Calculated maximum gap near the Fermi level and maximum shift of a host atom of oxygen vacancies

For 10 oxygen vacancies, maximum gap near the Fermi level and maximum shift of a host atom were calculated with VASP at the PBE level, and the results are collected below.

| crystal | crystal structure | defect | max. gap near the Fermi level (eV) | max. shift of a host atom (Å) |
|---|---|---|---|---|
| Li2O | antifluorite | O vacancy, cell of 47 atoms | 2.526 | 0.08 |
| ZrHf2TiO8 | Cmm2 | O vacancy (site 2 of 4), cell of 23 atoms | 2.581 | 0.13 |
| TiSnPb2O6 | Pmm2 | O vacancy (next to 2 Sn), cell of 29 atoms | 1.172 | 0.23 |
| SnO2 | P4_2/mnm | O vacancy, cell of 23 atoms | 0.925 | 0.08 |
| Na2NbSbO6 | R3 | O vacancy (3-fold site), cell of 39 atoms | 1.824 | 0.53 |
| SiO2 | Cm | O vacancy (site 8 of 14), cell of 35 atoms | 5.210 | 0.39 |
| AlIn2Cu3O6 | C2/m | O vacancy (next to 1 Al and 1 Cu), cell of 35 atoms | 1.224 | 0.37 |
| Mg3Zn4CdO8 | Pm | O vacancy (site 4 of 6), cell of 31 atoms | 1.876 | 0.44 |
| Si2GeO6 | C2 | O vacancy (site 1 of 3), cell of 35 atoms | 4.484 | 0.43 |
| Al2GaInO6 | Cm | O vacancy (site 2 of 6), cell of 29 atoms | 1.357 | 0.45 |

No clear connection between maximum gap near the Fermi level and maximum shift of a host atom appears in these results. Among these crystals, the O vacancy in SiO2 has the largest maximum gap near the Fermi level (5.210 eV) and the O vacancy in SnO2 the smallest (0.925 eV).